**Crystals that contain nickel and their density of states near the Fermi level and mean nearest-neighbour distance**

Calculations with PBEsol in VASP 6.6.1 gave the density of states near the Fermi level and mean nearest-neighbour distance of 20 crystals that contain nickel. The table shows the results. The mean atomic mass is set by the formula of each crystal. The calculations do not affect it.

| crystal | structure | DOS within 0.2 eV of the Fermi level (states/eV per atom) | mean atomic mass (u) | mean nearest-neighbour distance (Å) |
|---|---|---|---|---|
| CoNiPd2Si2Sn2 | Pm | 0.3 | 78.01 | 2.38 |
| NiAu3Sn4 | P2/m | 0.4 | 140.56 | 2.67 |
| AlNi | WC type | 0.4 | 42.84 | 2.46 |
| Ni2AuPtSi4 | Pm | 0.4 | 77.72 | 2.35 |
| Zn3Ni3Au2 | P-4m2 | 0.4 | 95.77 | 2.61 |
| Al3Ni4Cu | P4/mmm | 0.5 | 47.41 | 2.46 |
| ZrNiPt2Ge4 | Pm | 0.5 | 103.82 | 2.48 |
| ZrTi2NiSi4 | Pm | 0.6 | 44.75 | 2.41 |
| LaNi2 | cubic Laves | 0.6 | 85.43 | 2.70 |
| FeNiF4 | Cmmm | 0.6 | 31.75 | 2.00 |
| AlNiCuRh | P4mm | 0.7 | 63.03 | 2.48 |
| Co2NiMo3 | Cmmm | 0.8 | 77.40 | 2.60 |
| Al4NiCuW2 | P4/mmm | 0.8 | 74.73 | 2.68 |
| NiCu | Cmmm | 0.9 | 61.12 | 2.42 |
| FeNi2Pt | Pmm2 | 1.0 | 92.08 | 2.52 |
| NiCu | Pmmn | 1.0 | 61.12 | 2.45 |
| Ta2CoNi | Pmmm | 1.0 | 119.88 | 2.66 |
| Mn3NiO | P4/mmm | 1.2 | 47.90 | 2.03 |
| NiPt | CsCl type | 1.7 | 126.89 | 2.55 |
| ErNiSb | half-Heusler | 2.6 | 115.90 | 2.71 |

The mean nearest-neighbour distance is largest for ErNiSb, at 2.71 Å. It is smallest for FeNiF4, at 2.00 Å. In most cases, a higher mean atomic mass comes with a larger mean nearest-neighbour distance. ZrNiPt2Ge4 and Al4NiCuW2 go against this trend. ZrNiPt2Ge4 has the higher mean atomic mass of the two, 103.82 u against 74.73 u. Yet its mean nearest-neighbour distance is smaller: 2.48 Å against 2.68 Å.

The calculations say nothing about whether these crystals can be made. Some of them exist only on paper.